Crystals that contain tellurium: density and volume per atom

Listed below are 11 crystals that contain tellurium together with their density and volume per atom, as calculated in MACE 0.3.16 at the MACE-MPA-0+D3(BJ) level. We include the mean atomic mass for comparison, but it is derived from the formula rather than from the calculations.

| crystal | density (g/cm³) | volume per atom (Å³) | mean atomic mass (u) |
|---|---|---|---|
| Cd4TeS3 (P-43m) | 5.085 | 27.49 | 84 |
| In3Sb3Te2SeS6 (Cm) | 5.447 | 25.13 | 82 |
| Sb4Te3S3 (Cm) | 5.806 | 27.63 | 97 |
| CdPbTeSe (P3m1) | 5.822 | 37.52 | 132 |
| Sb2TeSe2 (R3m) | 6.291 | 27.93 | 106 |
| Sb4Te5Se (P2/m) | 6.527 | 30.63 | 120 |
| BiSb5Te9 (Cm) | 6.808 | 31.97 | 131 |
| Mo3Te2Se3S (Cm) | 6.961 | 21.52 | 90 |
| BiSbTe2Se (P2_1/m) | 7.092 | 31.14 | 133 |
| HgPbTeSe (R3m) | 7.313 | 34.88 | 154 |
| Bi3SbTe6 (Pm) | 7.540 | 33.35 | 151 |

For the volume per atom, the extremes are CdPbTeSe (37.52 Å³) and Mo3Te2Se3S (21.52 Å³), the former being the largest and the latter the smallest. There is a tendency, rather than a strict rule, for a larger volume per atom to accompany a higher mean atomic mass. One case running against this is CdPbTeSe, whose volume per atom (37.52 Å³) exceeds that of Bi3SbTe6 (33.35 Å³) while its mean atomic mass (132 u) is lower than that of Bi3SbTe6 (151 u). These results do not tell us which of the crystals can be made. Some of them exist only on paper.